**Density and mean nearest-neighbour distance of crystals of space group I-42m**

We ran PBE calculations in SIESTA 5.4.2 for 6 crystals of space group I-42m, and the table gives their density and mean nearest-neighbour distance. Mean atomic masses are listed for reference. They follow from the formula alone.

```
crystal     density (g/cm³)  mean atomic mass (u)  mean nearest-neighbour distance (Å)
LiLaSn2O6               6.0                 47.93                               2.1637
NaLaSn2O6               6.1                 49.53                               2.1801
KLaSn2O6                6.1                 51.14                               2.2043
ZnAg2GeS4               4.4                 60.25                               2.3794
Cu2HgSnSe4              6.2                 95.28                               2.5031
Mg4Te3Se                3.5                 69.87                               2.7106
```

Mg4Te3Se tops the table in mean nearest-neighbour distance with 2.7106 Å, while LiLaSn2O6 comes last with 2.1637 Å. The mean nearest-neighbour distance and the mean atomic mass tend to rise together: a larger mean nearest-neighbour distance usually comes with a higher mean atomic mass. Mg4Te3Se and Cu2HgSnSe4 go against this. The mean nearest-neighbour distance is 2.7106 Å for Mg4Te3Se and 2.5031 Å for Cu2HgSnSe4, while the mean atomic mass is 69.87 u for Mg4Te3Se and 95.28 u for Cu2HgSnSe4, so Mg4Te3Se has the lower mean atomic mass despite its larger mean nearest-neighbour distance. The mean nearest-neighbour distance grows steadily along LiLaSn2O6 2.1637 Å, NaLaSn2O6 2.1801 Å, KLaSn2O6 2.2043 Å, where a single element is replaced by the next one down its group.